The table below lists gap between filled and empty levels and maximum atomic spin moment for 9 point defects in crystals that contain oxygen. All values were calculated with DD-RSH-CAM in the unnamed plane-wave code. The input structures had already been relaxed using r2SCAN.

| crystal | crystal structure | defect | gap between filled and empty levels (eV) | max. spin moment of an atom (μB) |
|---|---|---|---|---|
| Sr4SnO6 | R-3c | Sr vacancy (6-fold site), cell of 43 atoms | 0.340 | 0.342 |
| TiZnO3 | R-3 | In-doped, cell of 40 atoms | 2.216 | 0.704 |
| Sr2NbAlO6 | Fm-3m | Zn-doped, cell of 40 atoms | 0.000 | 0.169 |
| Ta2O5 | Cmmm | 8.33% Mo | 3.318 | 0.621 |
| ZrSiO4 | I4_1/amd | Sb-doped, cell of 36 atoms | 2.058 | 0.148 |
| MgWO4 | P2/c | Ag-doped, cell of 24 atoms | 3.300 | 0.664 |
| CaGa2O4 | spinel | Ga vacancy, cell of 27 atoms | 1.594 | 0.609 |
| SiO2 | I-42d | Sb-doped, cell of 48 atoms | 4.564 | 0.159 |
| ScZn3GaO6 | R3m | Zn vacancy (site 3 of 3), cell of 32 atoms | 2.305 | 0.829 |

Sb-doped SiO2 has the largest gap between filled and empty levels in the table, at 4.564 eV. Zn-doped Sr2NbAlO6 has the smallest, at 0.000 eV. In this table the maximum atomic spin moment and the gap between filled and empty levels show no clear relation.